# Crystals of two elements: density and volume per atom

The table lists density and volume per atom for 7 crystals of two elements, calculated with HLE16 in ABACUS.

| crystal | density (g/cm³) | volume per atom (Å³) |
|---|---|---|
| InP (zinc blende) | 5.2 | 23.2 |
| ZnSe (zinc blende) | 5.5 | 22.0 |
| GaAs (zinc blende) | 5.7 | 21.0 |
| GaSb (zinc blende) | 6.1 | 26.3 |
| CdTe (zinc blende) | 6.1 | 32.9 |
| PbS (rock salt) | 8.3 | 23.9 |
| InPd (CsCl type) | 12.1 | 15.2 |

Knowing the volume per atom of a crystal in this set says little about its density. The density of a crystal follows from two quantities: the mean atomic mass and the volume per atom. Dividing the first, in u, by the second, in Å³, and multiplying by 1.6605 yields the density in g/cm³. The volume per atom ranges from 15.2 Å³ for InPd to 32.9 Å³ for CdTe.